### Computed band gap and volume per atom for crystals that contain tellurium

For 11 crystals that contain tellurium, the table gives the band gap and volume per atom as obtained from PBE+D3 calculations carried out with GPAW. The mean atomic mass is simply obtained from the formula, whereas the other values come from the calculations.

\begin{tabular}{lrrr}
\hline
crystal & mean atomic mass (u) & band gap (eV) & volume per atom (Å³) \\
\hline
Pb2TeSe (P-4m2) & 155 & 0.354 & 43.75 \\
InTe (R3m) & 121 & 0.156 & 35.94 \\
HgTe (zinc blende) & 164 & 0.000 & 35.03 \\
Ga3InTe4 (P3m1) & 104 & 0.241 & 32.23 \\
HgZnTe2 (P3m1) & 130 & 0.000 & 31.53 \\
AlGaTe2 (P3m1) & 88 & 0.614 & 31.30 \\
AuTe2I (Pmma) & 145 & 0.000 & 31.18 \\
InTe (rock salt) & 121 & 0.000 & 30.05 \\
Sb2TeSe2 (R-3m) & 106 & 0.236 & 28.67 \\
AlCuTe2 (I-42d) & 86 & 1.202 & 27.16 \\
ZnTe (P6\_422) & 96 & 0.525 & 25.45 \\
\hline
\end{tabular}

There is a general tendency in the table for the band gap to be smaller when the mean atomic mass is higher. Pb2TeSe and InTe (rock salt) go against this trend. Pb2TeSe has the higher mean atomic mass of the two (155 u against 121 u), yet its band gap, 0.354 eV, is larger than that of InTe (rock salt), 0.000 eV.